The table below collects the maximum atomic spin moment and maximum gap near the Fermi level for 9 point defects in crystals that contain vanadium. Every value comes from an HSE06 calculation carried out in the unnamed code.

| crystal | crystal structure | defect | max. spin moment of an atom (μB) | max. gap near the Fermi level (eV) |
|---|---|---|---|---|
| LaVO4 | I4_1/amd | Ti-doped, cell of 36 atoms | 0.2 | 4.130 |
| LuVO4 | I4_1/a | close pair of Se dopants, cell of 24 atoms | 0.8 | 2.535 |
| ScVO4 | I4_1/a | In-doped, cell of 24 atoms | 0.7 | 2.347 |
| Ba3V2O8 | R-3m | 3.12% P | 0.4 | 1.688 |
| Sr3V2O8 | R-3m | 8.33% In | 0.3 | 2.038 |
| MgVO3 | Cmcm | N-doped, cell of 40 atoms | 0.8 | 3.180 |
| Mg2VO3 | Immm | S-doped, cell of 36 atoms | 2.4 | 3.171 |
| V2O5 | C2/c | 3.33% N | 0.8 | 2.033 |
| Mg2V2O7 | C2/m | O vacancy (4-fold site), cell of 32 atoms | 0.8 | 2.409 |

The maximum gap near the Fermi level is largest for Ti-doped LaVO4, with 4.130 eV, and smallest for Ba3V2O8 with 3.12% P, with 1.688 eV. No clear trend connects the maximum atomic spin moment with the maximum gap near the Fermi level here.